**Summary of computed volumes per atom for crystals of two elements**

For 8 crystals of two elements, the volumes per atom were calculated with r2SCAN using VASP 6.6.1. The results are given in the table below. The mean atomic mass in the table was obtained from the chemical formula and was not a result of the calculations.

```
crystal            volume per atom (Å³)  mean atomic mass (u)
ZnNi (P4/mmm)                     11.63                  62.0
Al3Cu4 (C2/m)                     12.81                  47.9
GaPt (P2_13)                      14.90                 132.4
PtS (zinc blende)                 19.39                 113.6
AgSn4 (Ccce)                      25.70                 116.5
TlBr (rock salt)                  37.28                 142.1
SiS2 (Fd-3m)                      37.57                  30.7
Cs2Se (P6_3/mmc)                  41.99                 114.9
```

No clear relation between the volume per atom and the mean atomic mass was found in this table. Of the crystals in the table, Cs2Se had the largest volume per atom (41.99 Å³) and ZnNi the smallest volume per atom (11.63 Å³). Although the volume per atom of TlBr (37.28 Å³) was close to that of SiS2 (37.57 Å³), the mean atomic mass differed markedly, at 142.1 u against 30.7 u.